Survey of band gaps across crystals that contain yttrium

The table below lists the band gaps of 8 crystals that contain yttrium, calculated with G0W0@PBE in VASP. Structural relaxation was carried out beforehand with a different method, PBE. The column for mean atomic mass is derived from the chemical formulae rather than from the calculations.

```
crystal         band gap (eV)  mean atomic mass (u)
YSc2AlO6 (R3)             6.6                 30.18
LaYO3 (P-3m1)             5.8                 55.16
YAl2InO6 (R3)             5.0                 35.37
LaYTa2O8 (P1)             4.3                 59.81
YTaO4 (Cmmm)              4.1                 55.64
Y2O3 (P6/mmm)             3.5                 45.16
YInN2 (R-3m)              2.1                 57.94
Y2Te2S (P-6m2)            1.7                 93.01
```

For most pairs of crystals in the table, the one with the larger band gap has the lower mean atomic mass. LaYTa2O8 and Y2O3 go against this tendency. LaYTa2O8 has the larger band gap of the two (4.3 eV against 3.5 eV). Yet its mean atomic mass is higher: 59.81 u against 45.16 u. The band gap ranges from 1.7 eV for Y2Te2S to 6.6 eV for YSc2AlO6.

It should be kept in mind that such calculations do not show whether every one of these crystals can be synthesised. Some are known only on paper.